## Band gaps of crystals that contain selenium: calculated values

Calculations were carried out with VASP 6.6.1 at the evGW@r2SCAN level for 6 crystals that contain selenium. The band gaps obtained are listed below. Prior to these calculations, the structures were relaxed with r2SCAN+D3(BJ). The mean atomic mass was determined from the formula of each crystal, not from the calculations.

```
crystal            mean atomic mass (u)  band gap (eV)
GaInSeS2 (Cmc2_1)                  65.5           2.83
InSe (R3m)                         96.9           1.42
Al2TeSe (R3m)                      65.1           2.06
Ga2TeSe (R3m)                      86.5           1.54
In2TeSe (Cm)                      109.1           1.36
In2TeSe (R3m)                     109.1           0.99
```

The largest band gap in the table is found for GaInSeS2 (2.83 eV), and the smallest for In2TeSe (R3m) (0.99 eV). Crystals with a higher mean atomic mass tend to have a smaller band gap.

A departure from this tendency is seen for GaInSeS2 and Al2TeSe. Although the mean atomic mass of GaInSeS2 (65.5 u) is higher than that of Al2TeSe (65.1 u), its band gap is larger, at 2.83 eV against 2.06 eV. The mean atomic mass of GaInSeS2, 65.5 u, is close to that of Al2TeSe, 65.1 u. The band gap, however, is 2.83 eV for GaInSeS2 and 2.06 eV for Al2TeSe. In the series Al2TeSe 2.06 eV, Ga2TeSe 1.54 eV, In2TeSe (R3m) 0.99 eV, where a single element is replaced by the next element down its group, the band gap falls at each step.